Table of band gaps for crystals that contain zinc

Here are band gaps for 17 crystals that contain zinc. The calculations used HSE06 and were carried out in Quantum ESPRESSO 7.5. Before these calculations, all structures had been relaxed with r2SCAN. The mean atomic mass is not a result of the calculations. It follows from the formula. Not every crystal listed here is known to be synthesizable. Some are hypothetical.

| crystal | mean atomic mass (u) | band gap (eV) |
|---|---|---|
| ZnBeHgS3 (P3m1) | 61.86 | 1.84 |
| ZnO (rock salt) | 40.69 | 2.52 |
| Ba2ZnWO6 (Fm-3m) | 61.99 | 4.04 |
| ZnMoN2 (P6_3/mmc) | 47.34 | 0.90 |
| MgZnO2 (Pm) | 30.42 | 3.57 |
| ZrZnN2 (P3m1) | 46.15 | 3.17 |
| ZnS (wurtzite) | 48.72 | 3.31 |
| BaSrZnWO6 (F-43m) | 57.02 | 4.00 |
| MgZn2CdS4 (P3m1) | 49.46 | 2.65 |
| ZnHg3S4 (P-43m) | 99.42 | 0.86 |
| CaZn2P2 (P-3m1) | 46.56 | 1.52 |
| HfZnO3 (R-3) | 58.37 | 5.65 |
| MgZn3O4 (P-4m2) | 35.56 | 2.79 |
| MgZnO2 (P3m1) | 30.42 | 3.39 |
| ZnO (wurtzite) | 40.69 | 2.34 |
| HfZnN2 (P3m1) | 67.97 | 3.02 |
| LiZnP (half-Heusler) | 34.43 | 1.94 |

The band gap ranges from 0.86 eV for ZnHg3S4 to 5.65 eV for HfZnO3. In this table, band gap and mean atomic mass show no clear relation. For the 8 crystals that contain oxygen, the band gap averages 3.54 eV. For all others it averages 2.13 eV.